**Computed surface energy relative to the bulk and H2, electron affinity and band gap for a set of films with (10-10) faces**

The table below lists the surface energy relative to the bulk and H2, electron affinity and band gap of 7 films with (10-10) faces, calculated with PBEsol in VASP.

<table>
<tr><th>crystal</th><th>crystal structure</th><th>film</th><th>surface energy against bulk and H2 (J/m²)</th><th>electron affinity (eV)</th><th>band gap (eV)</th></tr>
<tr><td>C(10-10)</td><td>P6_3/mmc</td><td>8.7 Å, H-capped</td><td>-0.65</td><td>0.8</td><td>2.21</td></tr>
<tr><td>SnC(10-10)</td><td>wurtzite</td><td>15.4 Å, H-capped</td><td>-0.16</td><td>2.9</td><td>1.49</td></tr>
<tr><td>Ge3Sn(10-10)</td><td>P-3m1</td><td>3.6 Å, H-capped</td><td>0.28</td><td>3.6</td><td>1.09</td></tr>
<tr><td>SiGe(10-10)</td><td>wurtzite</td><td>6.8 Å, H-capped</td><td>0.22</td><td>3.6</td><td>0.98</td></tr>
<tr><td>Ge(10-10)</td><td>P6_3/mmc</td><td>10.4 Å, H-capped</td><td>0.30</td><td>3.6</td><td>0.65</td></tr>
<tr><td>Sn(10-10)</td><td>P6_3/mmc</td><td>8.0 Å, H-capped</td><td>0.41</td><td>3.9</td><td>0.61</td></tr>
<tr><td>GeSn(10-10)</td><td>P-3m1</td><td>3.7 Å, H-capped</td><td>0.28</td><td>4.1</td><td>0.39</td></tr>
</table>

- GeSn(10-10) shows the largest electron affinity in the set, 4.1 eV, while the smallest electron affinity, 0.8 eV, is found for C(10-10).
- In the majority of cases, the crystals of larger electron affinity are those of smaller band gap.
- Of the crystals in the table, 4 contain germanium. Their electron affinity averages 3.7 eV, against 2.5 eV for the others.